Table lists 6 crystals of two elements with density and mean nearest-neighbour distance, calculated with CHGNet 0.3.0 in the chgnet package.

| crystal | density (g/cm³) | mean nearest-neighbour distance (Å) |
|---|---|---|
| Si3Ge (P3m1) | 3.07 | 2.3843 |
| V3Ga (Pm-3n) | 6.76 | 2.4609 |
| TiRu (CsCl type) | 8.42 | 2.6721 |
| NiRu (CsCl type) | 10.54 | 2.5382 |
| VW (Cmmm) | 13.07 | 2.6383 |
| TaB (rock salt) | 13.11 | 2.2988 |

Range of mean nearest-neighbour distance: from 2.2988 Å for TaB to 2.6721 Å for TiRu. In this set, mean nearest-neighbour distance does not follow density in any clear way.